For 9 point defects in crystals that contain germanium we calculated the density of states near the Fermi level, change in volume per atom and distance to the site's neighbours with PBEsol, using the unnamed code. The results are collected in the table below.

| crystal | crystal structure | defect | DOS within 0.4 eV of the Fermi level (states/eV per atom) | change in volume (%) | mean distance to neighbours (Å) |
|---|---|---|---|---|---|
| Ni7PdSi4Ge4 | Pm | 12.5% Pb | 0.313 | 2.5 | 2.65 |
| GeSn3C2 | P3m1 | 12.5% N | 0.246 | 0.9 | 2.27 |
| W4Si5Ge3 | Cm | V-doped, cell of 36 atoms | 0.202 | -0.4 | 2.62 |
| Si2GeSn2 | Imm2 | 12.5% As | 0.175 | 1.2 | 2.52 |
| Si2Ge3Pb | Imm2 | 6.67% As | 0.160 | 0.3 | 2.58 |
| GeSn5 | Cm | Sb-doped, cell of 24 atoms | 0.159 | 0.9 | 2.88 |
| Ge3Sn | P3m1 | Mn-doped, cell of 36 atoms | 0.153 | -0.6 | 2.52 |
| Si3Ge2C | Cm | 8.33% B | 0.130 | 0.4 | 2.07 |
| Ge11Pb | P3m1 | Al-doped, cell of 48 atoms | 0.105 | -1.5 | 2.45 |

The change in volume per atom spans a range from -1.5 % for Al-doped Ge11Pb up to 2.5 % for Ni7PdSi4Ge4 with 12.5% Pb. In most rows, a higher density of states near the Fermi level is paired with a larger change in volume per atom. Treat this as a tendency, not a rule. V-doped W4Si5Ge3 and Sb-doped GeSn5 go against this tendency. The density of states near the Fermi level of V-doped W4Si5Ge3 (0.202 states/eV per atom) is higher than that of Sb-doped GeSn5 (0.159 states/eV per atom), yet its change in volume per atom (-0.4 %) is smaller than the change in volume per atom of Sb-doped GeSn5 (0.9 %).